The table lists 9 crystals of three elements. For each one it gives the minimum optical phonon frequency, volume per atom, maximum zone-centre phonon frequency without LO shift and minimum direct gap. All values were calculated with PBE+D3 in Quantum ESPRESSO.

| crystal | structure | min. optical phonon at Γ (cm⁻¹) | volume per atom (Å³) | max. phonon at Γ, no LO shift (cm⁻¹) | minimum direct gap (eV) |
|---|---|---|---|---|---|
| Al2SbAs | P3m1 | 54.79 | 26.3 | 352 | 0.324 |
| CaHBr | P4/nmm | 77.86 | 19.6 | 1014 | 3.994 |
| Ca3AsN | Pm-3m | 91.02 | 21.0 | 363 | 0.689 |
| Ca3BiN | Pm-3m | 95.74 | 22.9 | 300 | 0.347 |
| Ca3PN | Pm-3m | 95.89 | 20.5 | 385 | 0.774 |
| Al4P3N | P-43m | 152.53 | 17.4 | 514 | 0.636 |
| Ge2CO2 | I-4m2 | 168.16 | 12.4 | 777 | 1.450 |
| B4P3N | P-43m | 335.60 | 10.1 | 872 | 0.592 |
| BC2N | Pmm2 | 703.52 | 5.9 | 1226 | 1.918 |

- In most cases, the crystal with the higher maximum zone-centre phonon frequency without LO shift also has the larger minimum direct gap.
- B4P3N and Ca3PN go against the trend. The maximum zone-centre phonon frequency without LO shift is 872 cm⁻¹ for B4P3N and 385 cm⁻¹ for Ca3PN. But the minimum direct gap is 0.592 eV for B4P3N and 0.774 eV for Ca3PN, so it is smaller for B4P3N.
- The minimum direct gap ranges from 0.324 eV for Al2SbAs up to 3.994 eV for CaHBr.